The table below gives the substitution energy, maximum gap near the Fermi level and distance to the site's neighbours of 6 point defects in crystals that contain carbon, as calculated with r2SCAN in the unnamed code.

| crystal | crystal structure | defect | substitution energy (eV) | max. gap near the Fermi level (eV) | mean distance to neighbours (Å) |
|---|---|---|---|---|---|
| TiSiC2 | P3m1 | P-doped, cell of 48 atoms | 1.4 | 0.73 | 2.3005 |
| Al2CS | R3m | P-doped, −3.6% biaxial strain in the (0001) plane, cell of 28 atoms | 0.3 | 0.90 | 2.2675 |
| ScAl3C3 | P6_3/mmc | Pb-doped, cell of 56 atoms | 4.4 | 0.66 | 2.2347 |
| SiC | P3m1 | O-doped, cell of 70 atoms | 0.3 | 1.76 | 2.0549 |
| ZnCN2 | I-42d | As-doped, cell of 32 atoms | 2.3 | 3.05 | 1.7912 |
| AgBC4N4 | P-43m | As-doped, cell of 40 atoms | 2.2 | 3.78 | 1.6462 |

In general, a larger distance to the site's neighbours is accompanied by a smaller maximum gap near the Fermi level, though the relation is not strict. An exception is found in P-doped TiSiC2 and Pb-doped ScAl3C3. The distance to the site's neighbours of P-doped TiSiC2 is larger (2.3005 Å against 2.2347 Å), but its maximum gap near the Fermi level, at 0.73 eV, is larger than that of Pb-doped ScAl3C3, at 0.66 eV. The values of distance to the site's neighbours lie between 1.6462 Å, found for As-doped AgBC4N4, and 2.3005 Å, found for P-doped TiSiC2. The defects are neutral, and their energies refer to atoms exchanged with the pure elements.